Calculations with r2SCAN in VASP 6.6.1 gave the change in volume per atom, density of states near the Fermi level and distance to the site's neighbours shown here for 10 point defects in crystals that contain rhenium.

| crystal | crystal structure | defect | change in volume (%) | DOS within 0.4 eV of the Fermi level (states/eV per atom) | mean distance to neighbours (Å) |
|---|---|---|---|---|---|
| Re3MoO12 | Pmmm | V-doped, cell of 32 atoms | −0.3 | 0.167 | 1.875 |
| Re2WO9 | P4/mmm | 5.56% N | 0.8 | 0.175 | 1.868 |
| Re3MoTe4S4 | R3m | Cl-doped, cell of 24 atoms | −0.1 | 0.183 | 2.408 |
| ReO3 | ReO3 type | V-doped, cell of 32 atoms | −1.0 | 0.224 | 1.885 |
| Ti2ReB2 | P4/mbm | 25% F | 3.9 | 0.266 | 2.009 |
| ThReB4 | Cmmm | W-doped, cell of 24 atoms | 0.5 | 0.275 | 2.443 |
| TiTaRe2 | Heusler | W-doped, cell of 32 atoms | 0.0 | 0.449 | 2.712 |
| ReW6 | C2/m | 16.7% V | −2.4 | 0.484 | 2.695 |
| RuRe2B2 | P4/mbm | 12.5% W | 0.4 | 0.538 | 2.649 |
| ReSi | P2_13 | Cd-doped, cell of 32 atoms | 1.3 | 0.560 | 2.797 |

V-doped Re3MoO12 has the lowest density of states near the Fermi level in the table, at 0.167 states/eV per atom. The highest density of states near the Fermi level, 0.560 states/eV per atom, is found for Cd-doped ReSi. Where the distance to the site's neighbours is larger, the density of states near the Fermi level is mostly higher as well. The tendency does not hold in every case. Compare W-doped TiTaRe2 and RuRe2B2 with 12.5% W: the former has the larger distance to the site's neighbours (2.712 Å against 2.649 Å), but its density of states near the Fermi level is lower (0.449 states/eV per atom against 0.538 states/eV per atom). The 3 crystals that contain oxygen have a mean density of states near the Fermi level of 0.189 states/eV per atom, the remaining ones a mean of 0.394 states/eV per atom.